Calculated minimum optical phonon frequency, lattice parameter a and formation energy of crystals with the antifluorite structure

Calculations with PET-OMAD-S, carried out in UPET 0.3.1, give the minimum optical phonon frequency, lattice parameter a and formation energy of the 11 crystals with the antifluorite structure listed below. The mean atomic mass follows from the chemical formula alone and is not a result of the calculations.

```
crystal,min. optical phonon at Γ (cm⁻¹),a (Å),formation energy (eV/atom),mean atomic mass (u)
Be2Si,365,5.263,0.219,15
Mg2Si,256,6.322,-0.163,26
Mg2Ge,210,6.359,-0.287,40
Pd2Si,196,5.651,-0.698,80
Na2S,186,6.507,-1.072,26
Mg2Pb,175,6.826,-0.112,85
Mg2Cd,174,6.685,0.045,54
In2Pd,127,6.359,-0.402,112
In2Ag,105,6.550,-0.030,113
K2Te,103,8.093,-1.001,69
In2Sn,86,7.107,0.055,116
```

- At one end of the range lies Be2Si, with a minimum optical phonon frequency of 365 cm⁻¹. At the other lies In2Sn, with 86 cm⁻¹.
- On the whole, a larger lattice parameter a goes with a lower minimum optical phonon frequency in this table.
- For Mg2Pb and In2Pd the tendency does not hold. With 6.826 Å, the lattice parameter a of Mg2Pb is larger than the 6.359 Å of In2Pd, yet its minimum optical phonon frequency, 175 cm⁻¹, is higher than 127 cm⁻¹.
- Averaged over the 3 crystals that contain silicon, the minimum optical phonon frequency is 272 cm⁻¹. For the remaining crystals the mean is 146 cm⁻¹.
- Close in lattice parameter a (6.322 Å and 6.359 Å), the crystals Mg2Si and In2Pd are far apart in minimum optical phonon frequency, at 256 cm⁻¹ and 127 cm⁻¹.